The following 14 crystals of space group P-4m2 that contain lead were calculated with PET-OMat-S. The program was UPET. The table shows their volume per atom and density. The column for mean atomic mass is taken from the formula alone, not from the calculations.

| crystal | volume per atom (Å³) | mean atomic mass (u) | density (g/cm³) |
|---|---|---|---|
| Ba3Sr3Pb2S2 | 41.0 | 115.3 | 4.7 |
| Si3Pb | 25.0 | 72.9 | 4.8 |
| ZnPbS2 | 27.3 | 84.2 | 5.1 |
| Pb2TeSe | 44.9 | 155.2 | 5.7 |
| GeSn2Pb | 35.0 | 129.3 | 6.1 |
| HgPbTe2 | 42.9 | 165.7 | 6.4 |
| HgPbSe2 | 35.5 | 141.4 | 6.6 |
| GeSnPbC | 24.1 | 102.6 | 7.1 |
| LiCuPbN2 | 13.4 | 61.1 | 7.6 |
| SiPbC2 | 14.1 | 64.8 | 7.6 |
| Y2MnFePb2 | 23.6 | 117.2 | 8.2 |
| MnAl2RePb2 | 19.9 | 118.3 | 9.9 |
| HfPbO4 | 12.4 | 74.9 | 10.0 |
| Ni3Pt3Pb2 | 15.8 | 147.0 | 15.4 |

The density reaches its maximum for Ni3Pt3Pb2 and its minimum for Ba3Sr3Pb2S2. The two values are 15.4 g/cm³ and 4.7 g/cm³. On the whole, the density is lower where the volume per atom is larger. This is a tendency, not a law.

Not every pair follows this. HgPbTe2 has a volume per atom of 42.9 Å³, and Si3Pb one of 25.0 Å³. The density of HgPbTe2 is higher, however, at 6.4 g/cm³ compared with 4.8 g/cm³. Why is HgPbTe2 denser than Si3Pb, when its volume per atom is larger? The answer lies in the mean atomic mass, 165.7 u for HgPbTe2 and 72.9 u for Si3Pb. Density is this mass divided by the volume per atom.